## Table: band gaps of crystals that contain gallium

Listed below are the band gaps of 6 crystals that contain gallium, as calculated with HSE06@PBE in GPAW 26.7.0. Before these calculations, all structures were relaxed with PBE. The mean atomic mass is taken from the formula of each crystal rather than from the calculations.

```
crystal           band gap (eV)  mean atomic mass (u)
AlGaIn2N4 (Fmm2)           1.72                    48
AlGaO3 (I4/mcm)            1.64                    29
Al4Ga4P7N (Cm)             0.92                    39
LiGaO2 (Pna2_1)            4.82                    27
ZnAlGa3CdO8 (Cm)           2.76                    39
ZnGa2S4 (I-4)              3.19                    48
```

The band gap is largest for LiGaO2 (4.82 eV) and smallest for Al4Ga4P7N (0.92 eV). For these crystals, the mean atomic mass and the band gap appear to be unrelated.